The table lists the band gaps of 8 crystals of space group P2/m, calculated with HSE03 in VASP. The crystal structures had been relaxed beforehand with r2SCAN. Mean atomic masses are taken from the chemical formula, not calculated.

| crystal | band gap (eV) | mean atomic mass (u) |
|---|---|---|
| PtSnTe4 | 0.000 | 137.4 |
| PtSnSe4 | 0.000 | 104.9 |
| TaNbAs4 | 0.000 | 95.6 |
| NbMoAs4 | 0.000 | 81.4 |
| PtSnS4 | 0.336 | 73.7 |
| PtSnO4 | 1.274 | 63.0 |
| VCuBr2F | 1.858 | 58.7 |
| Y2ScAlN4 | 1.072 | 38.2 |

A larger band gap mostly goes with a lower mean atomic mass. Compare PtSnO4 and Y2ScAlN4: band gap 1.274 eV and 1.072 eV, mean atomic mass 63.0 u and 38.2 u. Despite the larger band gap, PtSnO4 has the higher mean atomic mass.